Below are the bulk modulus and formation energy of 12 crystals that contain titanium. Each value was computed with SevenNet-l3i5 in SevenNet 0.13.0.

| crystal | bulk modulus (GPa) | formation energy (eV/atom) |
|---|---|---|
| TiCo4Mo (F-43m) | 249 | -0.2287 |
| Ti6GaSn (P-6m2) | 120 | -0.3515 |
| Ti6GaAs (P-6m2) | 139 | -0.4690 |
| TiCoNiIr (Pmmm) | 193 | -0.4751 |
| HfTiCr2N2 (Pm) | 177 | -0.7665 |
| TiTa2CN2 (Cm) | 228 | -0.8972 |
| HfTi2C3 (C2/m) | 237 | -0.9012 |
| Ti7CrN8 (P-3m1) | 274 | -1.4099 |
| HfTi2CN2 (I4mm) | 257 | -1.5203 |
| Hf2Ti2VN5 (Imm2) | 262 | -1.6116 |
| LaTi2SbO6 (Cm) | 81 | -2.6052 |
| BaSrHfTiO6 (P4_2/mmc) | 163 | -3.2262 |

The bulk modulus ranges from 81 GPa for LaTi2SbO6 to 274 GPa for Ti7CrN8. In this set of crystals, formation energy and bulk modulus appear to be unrelated.

Calculations of this kind do not show whether all of these crystals can be made. Some of them exist only on paper.